## Transverse speed of sound, shear modulus, elastic constant C13 and elastic constant C11 for crystals of space group I4/mmm that contain nitrogen

For 12 crystals of space group I4/mmm that contain nitrogen, the transverse speed of sound, shear modulus, elastic constant C13 and elastic constant C11 below were calculated with MACE-MPA-0 using MACE 0.3.16.

```
crystal   transverse speed of sound (km/s)  shear modulus (GPa)  C13 (GPa)  C11 (GPa)
Hf2VN3                               3.202                116.5      176.6      437.8
W2MoN3                               2.575                 89.0      255.6      543.1
ZrHf2CN2                             3.841                165.9      153.6      484.4
TiNb2CN2                             3.672                 95.8      147.1      476.3
Zr2HfCN2                             4.297                167.2      127.1      492.8
Hf2Mo3N5                             2.964                 94.1      173.9      443.5
Nb2VCN2                              3.645                 95.7      185.5      518.4
HfTi2CN2                             4.697                181.4      122.3      512.1
Zr4NbN5                              3.932                112.9      149.0      418.0
Hf3CN2                               3.579                172.6      164.5      520.4
HfCr2N3                              2.650                 62.2      133.9      358.3
Zr2MoN3                              3.659                101.6      165.4      422.8
```

- The transverse speed of sound is highest for HfTi2CN2 and lowest for W2MoN3, at 4.697 km/s and 2.575 km/s.
- A higher shear modulus tends to go with a higher transverse speed of sound.
- Hf3CN2 and Zr4NbN5 run against the tendency. Hf3CN2 has the higher shear modulus, 172.6 GPa against 112.9 GPa, yet the lower transverse speed of sound, 3.579 km/s against 3.932 km/s.
- Crystals that contain carbon (6 in the table) average 3.955 km/s in transverse speed of sound, the remaining ones 3.164 km/s.